In this example, GPAW and PW91 were used to calculate the mean nearest-neighbour distance and lattice parameter c for 9 crystals of the NiAs type, and the results are collected in the table below. Keep in mind that the mean atomic mass needs no calculation of this kind, since the formula already fixes it.

| crystal | mean atomic mass (u) | mean nearest-neighbour distance (Å) | c (Å) |
|---|---|---|---|
| LuTe | 151.28 | 3.0360 | 7.684 |
| GeSn | 95.67 | 2.9260 | 6.893 |
| NiTe | 93.15 | 2.6579 | 5.288 |
| CuSn | 91.13 | 2.6389 | 5.087 |
| NiSb | 90.23 | 2.6064 | 5.168 |
| ZnSe | 72.18 | 2.6870 | 6.171 |
| ZrN | 52.62 | 2.2934 | 5.483 |
| ZrC | 51.62 | 2.3506 | 5.265 |
| GaN | 41.87 | 2.1599 | 5.118 |

Next, compare lattice parameter c and mean nearest-neighbour distance. In this table, a larger lattice parameter c usually goes along with a larger mean nearest-neighbour distance. Not every pair follows it. Compare ZrN and CuSn: the lattice parameter c of ZrN is 5.483 Å, that of CuSn is 5.087 Å, but for the mean nearest-neighbour distance we find 2.2934 Å for ZrN and 2.6389 Å for CuSn, so the mean nearest-neighbour distance of ZrN is smaller. Looking down the column, LuTe has the largest lattice parameter c in the table (7.684 Å), while CuSn has the smallest (5.087 Å).